The table lists ionisation energy and minimum direct gap for 15 sheets that contain sulfur. All values were calculated with LDA in GPAW. The geometries are r2SCAN+D3(BJ)-relaxed.

```
crystal            form  ionisation energy (eV)  minimum direct gap (eV)
As2S3      single layer                   6.079                    2.322
Hg4TeSO8   single layer                   7.100                    2.234
Cu2WS4         4 layers                   5.894                    1.868
WSeS           4 layers                   4.722                    1.668
Hf3SeS5    single layer                   6.361                    1.597
NbS2Br2        2 layers                   5.749                    1.561
PtSnSe2S2  single layer                   6.124                    1.410
InS            2 layers                   6.166                    1.282
ZrHfS4     single layer                   6.557                    1.002
HfS3       single layer                   6.059                    0.959
SrBiS2F        2 layers                   5.423                    0.594
ZrHfSe2S2  single layer                   5.987                    0.591
Hf2TiS6    single layer                   6.348                    0.528
Zr2Se3S        2 layers                   5.888                    0.394
TiS3       single layer                   5.545                    0.165
```

Hg4TeSO8 has the highest ionisation energy in the table: 7.100 eV. WSeS has the lowest: 4.722 eV. The minimum direct gap and the ionisation energy show no clear relation in this table.